Calculated ionisation energy, electron affinity and band gap of films that contain silicon

For 6 films that contain silicon, the ionisation energy, electron affinity and band gap were calculated with PBE+D3(BJ) in Quantum ESPRESSO. The values are given below. The calculations used structures previously relaxed with PBE.

\begin{tabular}{lrrrrr}
\hline
crystal & crystal structure & film & ionisation energy (eV) & electron affinity (eV) & band gap (eV) \\
\hline
Si3PbC4(11-20) & P3m1 & 8.1 Å & 4.199 & 3.934 & 0.265 \\
Si2SO3(100) & – & 8 Å, S at the surface & 4.392 & 3.675 & 0.717 \\
MgSiN2(11-20) & R3m & 7.7 Å & 4.849 & 3.308 & 1.540 \\
SiC(110) & zinc blende & 6.2 Å, H-capped & 5.158 & 2.697 & 2.461 \\
SiGeO4(100) & P-42\_1m & 6.5 Å & 8.428 & 5.545 & 2.884 \\
SiO2(100) & – & 8 Å, O at the surface & 8.614 & 4.015 & 4.600 \\
\hline
\end{tabular}

The order by the ionisation energy and the order by the band gap agree without exception. Mean ionisation energy: 7.145 eV for the 3 crystals that contain oxygen, 4.735 eV for all others.